# Computed Fermi velocity, net spin moment per atom, density of states near the Fermi level and degree of spin polarisation near the Fermi level for crystals that contain rhodium

Calculations with rSCAN in VASP 6.6.1 have now been completed for 6 crystals that contain rhodium, and the table presents the resulting Fermi velocity, net spin moment per atom, density of states near the Fermi level and degree of spin polarisation near the Fermi level. Prior to these calculations, the crystal structures had been relaxed with PBEsol.

| crystal | structure | mean Fermi velocity (×10⁵ m/s) | net moment per atom (μB) | DOS within 0.2 eV of the Fermi level (states/eV per atom) | degree of spin polarisation (%) |
|---|---|---|---|---|---|
| CoRh | R-3m | 4.16 | 1.368 | 1.1 | 62.0 |
| CoRh | WC type | 4.57 | 1.356 | 0.8 | 49.0 |
| CoRh | P3m1 | 3.21 | 1.231 | 1.2 | 19.5 |
| MnNiRhSn | F-43m | 4.33 | 1.200 | 0.7 | 44.2 |
| FePd2Rh | Heusler | 2.55 | 1.069 | 1.2 | 25.7 |
| Co2RhRu | P3m1 | 3.63 | 0.890 | 1.0 | 19.1 |

Among all entries, the net spin moment per atom is largest for CoRh (R-3m), with 1.368 μB, and smallest for Co2RhRu, with 0.890 μB. Crystals with a higher degree of spin polarisation near the Fermi level tend to have a larger net spin moment per atom as well, although the relation is not strict. The comparison of MnNiRhSn with CoRh (P3m1) runs against this tendency. Although the degree of spin polarisation near the Fermi level of MnNiRhSn is higher, at 44.2 % compared with 19.5 %, its net spin moment per atom of 1.200 μB is smaller than the 1.231 μB of CoRh (P3m1).